## Films that contain aluminium: calculated surface energy and work function

For 7 films that contain aluminium, the surface energy and work function were calculated with PBEsol using GPAW 26.7.0, and the results are collected in the table below.

| crystal | crystal structure | film | surface energy (J/m²) | work function (eV) |
|---|---|---|---|---|
| TaAlOs2(110) | Heusler | 8.7 Å | 3.1 | 4.83 |
| Al4Ni3Pt(100) | Cmmm | 11.6 Å | 2.3 | 4.34 |
| Al2CoNi(100) | P2_1 | 4.6 Å | 2.1 | 4.69 |
| NbAl6W(010) | C2/m | 5.8 Å | 2.0 | 4.43 |
| TiAl2Cu(110) | P4/mmm | 4.0 Å | 1.6 | 4.08 |
| MgAl(001) | Fd-3m | 4.2 Å | 1.0 | 3.67 |
| Al2Cd(100) | Immm | 13.0 Å | 0.9 | 4.06 |

Of the crystals listed, TaAlOs2(110) has the largest work function (4.83 eV) and MgAl(001) the smallest (3.67 eV). There is a broad tendency for a larger work function to go with a higher surface energy. For Al2CoNi(100) and Al4Ni3Pt(100) the pattern is reversed: Al2CoNi(100) has the larger work function (4.69 eV vs 4.34 eV) but the lower surface energy (2.1 J/m² vs 2.3 J/m²).